**Crystals of space group I4/mmm, calculated entropy at 298 K, elastic constant C44, Grüneisen parameter and shear modulus**

Calculations with PET-OMAD-S in UPET 0.3.1 were carried out for 9 crystals of space group I4/mmm. The table lists the resulting entropy at 298 K, elastic constant C44, Grüneisen parameter and shear modulus.

| crystal | entropy at 298 K (J/(K·mol of atoms)) | C44 (GPa) | Grüneisen parameter at 300 K | shear modulus (GPa) |
|---|---|---|---|---|
| BaZn2P2 | 35 | 28.95 | 1.6 | 33.96 |
| ZrFe2Si2 | 23 | 96.31 | 1.7 | 83.11 |
| ZrTa2C3 | 20 | 115.25 | 1.8 | 156.74 |
| Sc3InN4 | 18 | 144.70 | 1.9 | 133.05 |
| LuAg2 | 45 | 42.57 | 1.9 | 34.70 |
| TaAs2 | 37 | 72.88 | 2.1 | 84.14 |
| LaNi2B2C | 23 | 27.98 | 2.2 | 52.11 |
| Sc3AlN4 | 16 | 174.27 | 2.7 | 163.12 |
| Sc3GaN4 | 18 | 159.64 | 2.7 | 146.65 |

The entropy at 298 K ranged from 16 J/(K·mol of atoms) for Sc3AlN4 to 45 J/(K·mol of atoms) for LuAg2. A higher entropy at 298 K mostly went together with a lower elastic constant C44. TaAs2 and LaNi2B2C went against this trend. TaAs2 had the higher entropy at 298 K of the two (37 J/(K·mol of atoms) against 23 J/(K·mol of atoms)), yet its elastic constant C44 was higher: 72.88 GPa against 27.98 GPa.